# Results for crystals that contain nitrogen: refractive index, maximum zone-centre phonon frequency without LO shift, static permittivity and density

This table lists the refractive index, maximum zone-centre phonon frequency without LO shift, static permittivity and density of 7 crystals that contain nitrogen, as calculated with r2SCAN in the unnamed plane-wave code.

```json
[
  {"crystal": "YAlGa4N6", "structure": "Cm", "long-wavelength refractive index": 2.3, "max. phonon at Γ, no LO shift (cm⁻¹)": 751.8, "static relative permittivity": 10.95, "density (g/cm³)": 5.45},
  {"crystal": "Sc3AlGaN5", "structure": "Cm", "long-wavelength refractive index": 2.8, "max. phonon at Γ, no LO shift (cm⁻¹)": 720.5, "static relative permittivity": 62.39, "density (g/cm³)": 4.80},
  {"crystal": "ScAlGa2N4", "structure": "P-42m", "long-wavelength refractive index": 2.3, "max. phonon at Γ, no LO shift (cm⁻¹)": 709.6, "static relative permittivity": 10.37, "density (g/cm³)": 4.68},
  {"crystal": "ScAlN2", "structure": "C2/m", "long-wavelength refractive index": 2.7, "max. phonon at Γ, no LO shift (cm⁻¹)": 783.8, "static relative permittivity": 47.98, "density (g/cm³)": 4.17},
  {"crystal": "Al3BN4", "structure": "Cmc2_1", "long-wavelength refractive index": 2.1, "max. phonon at Γ, no LO shift (cm⁻¹)": 877.3, "static relative permittivity": 9.32, "density (g/cm³)": 3.35},
  {"crystal": "Ca3LiMgB3N6", "structure": "R-3m", "long-wavelength refractive index": 2.0, "max. phonon at Γ, no LO shift (cm⁻¹)": 1791.0, "static relative permittivity": 15.22, "density (g/cm³)": 2.65},
  {"crystal": "SiC2N4", "structure": "Pn-3m", "long-wavelength refractive index": 1.6, "max. phonon at Γ, no LO shift (cm⁻¹)": 2459.4, "static relative permittivity": 4.46, "density (g/cm³)": 1.23}
]
```

Density and maximum zone-centre phonon frequency without LO shift tend to move in opposite directions here: a higher maximum zone-centre phonon frequency without LO shift mostly comes with a lower density. Not every pair follows this. For YAlGa4N6, the maximum zone-centre phonon frequency without LO shift is higher than for ScAlGa2N4 (751.8 cm⁻¹ against 709.6 cm⁻¹), but the density is higher (5.45 g/cm³ against 4.68 g/cm³). With 5.45 g/cm³, YAlGa4N6 has the highest density listed, while SiC2N4 has the lowest at 1.23 g/cm³. As with all such calculations, the results say nothing about whether every crystal here can be made, and some are only on paper.